### Results for hafnium vacancies: gap between filled and empty levels, outward shift of the neighbours and defect formation energy

Calculations with PBE+D3(BJ), carried out in VASP, provided the gap between filled and empty levels, outward shift of the neighbours and defect formation energy of the 18 hafnium vacancies given in the table.

```
crystal,crystal structure,defect,gap between filled and empty levels (eV),mean outward shift of neighbours (Å),defect formation energy (eV)
HfCl4,P2/c,"Hf vacancy, cell of 29 atoms",1.35,-0.4,0.72
HfS2,CdI2 type,"Hf vacancy, cell of 26 atoms",1.09,0.0,2.19
HfSeS,P3m1,"Hf vacancy, cell of 26 atoms",1.06,0.2,7.12
ZrHfS4,P-3m1,"Hf vacancy, +1.5% biaxial strain in the (0001) plane, cell of 23 atoms",0.85,-0.3,7.29
ZrHfSeS3,P3m1,"Hf vacancy, cell of 23 atoms",0.80,0.2,6.50
ZrHf3SeS7,Cm,"Hf vacancy (site 3 of 3), cell of 23 atoms",0.64,0.0,6.99
Zr2Hf3S10,P-3m1,"Hf vacancy (site 2 of 2), cell of 44 atoms",0.63,-0.3,7.33
Hf2SeS3,P3m1,"Hf vacancy (next to 6 S), cell of 23 atoms",0.62,0.3,7.55
HfSnSe2S2,P3m1,"Hf vacancy, −3.6% biaxial strain in the (0001) plane, cell of 23 atoms",0.49,0.1,6.44
ZrHfSe4,P-3m1,"Hf vacancy, +1.5% biaxial strain in the (0001) plane, cell of 23 atoms",0.48,0.0,5.94
HfNCl,R-3m,"Hf vacancy, cell of 23 atoms",0.26,0.1,12.19
ZrHf2Se3S3,P3m1,"Hf vacancy (next to 6 Se), cell of 35 atoms",0.00,-0.1,7.02
Hf2TeSe3,P2_1/m,"Hf vacancy (next to 6 Se), cell of 23 atoms",0.00,-0.3,6.11
ZrHf3Se8,C2/m,"Hf vacancy (site 2 of 2), cell of 23 atoms",0.00,0.0,7.10
HfSnSe4,P-3m1,"Hf vacancy, cell of 23 atoms",0.00,-0.1,6.90
HfSnSe3S,P3m1,"Hf vacancy, cell of 23 atoms",0.00,-0.1,6.99
HfSe2,CdI2 type,"Hf vacancy, −1.5% biaxial strain in the (0001) plane, cell of 26 atoms",0.00,0.0,6.67
Hf2TiS6,C2/m,"Hf vacancy, cell of 26 atoms",0.00,0.0,7.92
```

Although the defect formation energies of the Hf vacancy in ZrHf3SeS7 and the Hf vacancy in HfSnSe4 are almost equal, at 6.99 eV and 6.90 eV, their gaps between filled and empty levels are clearly different, at 0.64 eV and 0.00 eV. No clear relation between the defect formation energy and the gap between filled and empty levels is apparent in this table.

Neutral defects were assumed throughout. The energies correspond to atoms being exchanged with the pure elements.